The table below lists defect formation energy and maximum gap near the Fermi level for 7 point defects in crystals that contain zinc, calculated with PBEsol in Quantum ESPRESSO 7.5.

| crystal | crystal structure | defect | defect formation energy (eV) | max. gap near the Fermi level (eV) |
|---|---|---|---|---|
| MgZnCd2O4 | Pm | Mg-on-Zn antisite, cell of 32 atoms | -2.4 | 0.616 |
| ZnS | P6_3mc | S vacancy (site 3 of 4), cell of 47 atoms | 3.7 | 1.984 |
| MgZnO2 | P3m1 | O vacancy (site 2 of 6), cell of 35 atoms | 6.1 | 0.348 |
| MgZn2CdO4 | P3m1 | O vacancy (next to 3 Mg and 1 Zn), cell of 31 atoms | 5.2 | 0.467 |
| Mg2Zn4Te3S3 | P3m1 | Mg vacancy (site 2 of 2), cell of 35 atoms | 4.2 | 0.577 |
| Mg3Zn2O5 | R-3m | Zn-on-Mg antisite (site 1 of 2), cell of 40 atoms | 2.8 | 2.407 |
| ZnCdSe2 | P-4m2 | Cd-on-Zn antisite, +3% biaxial strain in the (001) plane, cell of 32 atoms | 0.1 | 0.668 |

Maximum gap near the Fermi level and defect formation energy run against each other here: a larger maximum gap near the Fermi level mostly comes with a lower defect formation energy. The S vacancy in ZnS goes against this: its maximum gap near the Fermi level is larger than that of the Mg-on-Zn antisite in MgZnCd2O4 (1.984 eV against 0.616 eV), yet its defect formation energy is higher (3.7 eV against -2.4 eV).

Only neutral defects are considered, and their energies take the pure elements as the source and sink of atoms.